For 12 crystals that contain titanium, the formation energy and mean nearest-neighbour distance given below were calculated with SevenNet-0 using SevenNet.

```
crystal	structure	formation energy (eV/atom)	mean nearest-neighbour distance (Å)
TiO2	Pnma	-3.0800	1.87
Ba3Ti2SnO9	Pmm2	-2.8353	2.13
HfTiPb2O6	Amm2	-2.4690	2.05
Zr2TiPb3O9	P3m1	-2.4157	2.09
PbTiO3	Amm2	-2.3453	1.99
Ti4NbN5	R-3m	-1.6316	2.13
HfTiCrN3	Imm2	-1.3197	2.09
TiNiSi	Pnma	-0.8849	2.40
SrTiRu6Si4	P6/mmm	-0.4173	2.53
TiAl2	Cmcm	-0.3970	2.74
TiTe	zinc blende	-0.0415	2.76
TiAg3	Cu3Au type	0.0798	2.92
```

The mean nearest-neighbour distance ranges from 1.87 Å for TiO2 to 2.92 Å for TiAg3. A higher formation energy tends to go with a larger mean nearest-neighbour distance in this table. For PbTiO3 and Ba3Ti2SnO9, the formation energy is -2.3453 eV/atom and -2.8353 eV/atom, and the mean nearest-neighbour distance is 1.99 Å and 2.13 Å. Here the crystal with the higher formation energy has the smaller mean nearest-neighbour distance, against the tendency.